**Table of crystals that contain molybdenum with their volume per atom, bulk modulus and Poisson's ratio**

This covers 15 crystals that contain molybdenum. The volume per atom, bulk modulus and Poisson's ratio in the table were all obtained from SevenNet-l3i5 calculations in SevenNet 0.13.0.

<table>
<tr><th>crystal</th><th>volume per atom (Å³)</th><th>bulk modulus (GPa)</th><th>Poisson's ratio</th></tr>
<tr><td>AlInMo6 (Pm-3)</td><td>16.1</td><td>253.02</td><td>0.3730</td></tr>
<tr><td>TiMoN (Imma)</td><td>12.1</td><td>228.23</td><td>0.3280</td></tr>
<tr><td>WMoSi2Ge2 (Cm)</td><td>14.5</td><td>202.95</td><td>0.3183</td></tr>
<tr><td>HfNbCo4Mo2Si4 (Pm)</td><td>13.2</td><td>210.40</td><td>0.3385</td></tr>
<tr><td>HfMo2C3 (P-3m1)</td><td>11.1</td><td>317.05</td><td>0.3244</td></tr>
<tr><td>Nb3Mo (Fm-3m)</td><td>17.6</td><td>200.55</td><td>0.4673</td></tr>
<tr><td>Cr2MoN3 (P-62c)</td><td>8.9</td><td>346.97</td><td>0.3152</td></tr>
<tr><td>TaNbIr4Mo2Si4 (Pm)</td><td>14.8</td><td>225.44</td><td>0.3759</td></tr>
<tr><td>TiMo3 (Cmmm)</td><td>16.0</td><td>218.49</td><td>0.4112</td></tr>
<tr><td>CoNiIrMo (Pmmm)</td><td>12.8</td><td>264.27</td><td>0.3437</td></tr>
<tr><td>W2MoSi4Ge2 (Imm2)</td><td>14.3</td><td>217.87</td><td>0.3107</td></tr>
<tr><td>TiMoN (I4_1md)</td><td>12.2</td><td>224.41</td><td>0.3242</td></tr>
<tr><td>TiAlWMo (F-43m)</td><td>15.7</td><td>187.89</td><td>0.3934</td></tr>
<tr><td>Hf2NbMoN4 (I-4m2)</td><td>11.3</td><td>281.20</td><td>0.3869</td></tr>
<tr><td>SrCaWMoO8 (I-4)</td><td>14.5</td><td>65.61</td><td>0.3167</td></tr>
</table>

The highest bulk modulus here belongs to Cr2MoN3, at 346.97 GPa. The lowest bulk modulus belongs to SrCaWMoO8, at 65.61 GPa. Broadly, the crystals with a larger volume per atom are the ones with a lower bulk modulus, though there are exceptions. It doesn't hold for AlInMo6 and HfNbCo4Mo2Si4. With 16.1 Å³ against 13.2 Å³, AlInMo6 has the larger volume per atom of the two, yet its bulk modulus (253.02 GPa) is higher than that of HfNbCo4Mo2Si4 (210.40 GPa). Likewise for TiMo3 and SrCaWMoO8, the volume per atom is larger for TiMo3 (16.0 Å³, compared with 14.5 Å³ for SrCaWMoO8), and still the bulk modulus of TiMo3 is higher (218.49 GPa, compared with 65.61 GPa). The 4 crystals that contain tungsten have a mean bulk modulus of 168.58 GPa. The rest come to 251.82 GPa.